Table of crystals of space group R3m with elastic constant C44 and minimum optical phonon frequency

This table holds elastic constant C44 and minimum optical phonon frequency of 12 crystals of space group R3m. None of it is measured. I calculated everything with PET-OMat-S in UPET.

| crystal | C44 (GPa) | min. optical phonon at Γ (cm⁻¹) |
|---|---|---|
| CdSnTe3 | 9.7 | 27.3 |
| CrCdTe2 | 7.4 | 31.4 |
| Ge2Sn3C9 | 14.5 | 32.2 |
| Ni3Ag4Rh | 37.1 | 33.5 |
| Ni2PtRu2Si10 | 34.2 | 41.2 |
| Mn2NiAuPb2 | 22.3 | 47.3 |
| Al3Ga2AsP4 | 41.4 | 56.6 |
| ZrHf3CN3 | 163.3 | 85.9 |
| Al2CoNi | 62.8 | 110.6 |
| V2NiMoSi2 | 27.2 | 117.0 |
| ZrNbMoC2 | 81.5 | 118.1 |
| AlB4PN4 | 151.4 | 153.5 |

Of all entries, AlB4PN4 has the highest minimum optical phonon frequency (153.5 cm⁻¹) and CdSnTe3 the lowest (27.3 cm⁻¹). Crystals with a higher minimum optical phonon frequency mostly have a higher elastic constant C44 too. V2NiMoSi2 and Al3Ga2AsP4 go against this. V2NiMoSi2 has the higher minimum optical phonon frequency (117.0 cm⁻¹ against 56.6 cm⁻¹), yet its elastic constant C44 is lower: 27.2 GPa against 41.4 GPa.